Crystals that contain phosphorus and their calculated band gap, density and volume per atom

Each of the 10 crystals that contain phosphorus in the table was calculated with PBE+D4 in CP2K, and the rows give the resulting band gap, density and volume per atom. With PBE+D4, calculated band gaps tend to come out smaller than the measured values. The calculations describe each crystal as given, but they do not tell whether all of them can be made. Some of them exist only on paper.

```
crystal	structure	band gap (eV)	density (g/cm³)	volume per atom (Å³)
AlP	zinc blende	1.6	2.37	20.269
Li3PSe2S2	Fmm2	2.2	2.76	20.608
Al2AsP	Cm	1.5	3.09	21.494
Al2Ga2AsP3	Pmm2	1.4	3.59	20.869
Al3SbPN	Imm2	0.0	3.71	18.480
AlGa3As2P2	Cm	1.2	4.32	21.529
Ga2AsP	P3m1	0.9	4.73	21.538
In3SbP2	Imm2	0.0	5.11	28.627
In4SbAsP2	Pmm2	0.0	5.18	28.788
In2PN	P3m1	0.0	5.54	20.562
```

If only the 3 crystals that contain indium are taken, the mean band gap is 0.0 eV. For the crystals that remain it is 1.3 eV. In most pairs of crystals, the one with the higher density has the smaller band gap. The density of Ga2AsP is higher than that of Al3SbPN, 4.73 g/cm³ compared with 3.71 g/cm³, and still its band gap is larger: 0.9 eV for Ga2AsP, 0.0 eV for Al3SbPN.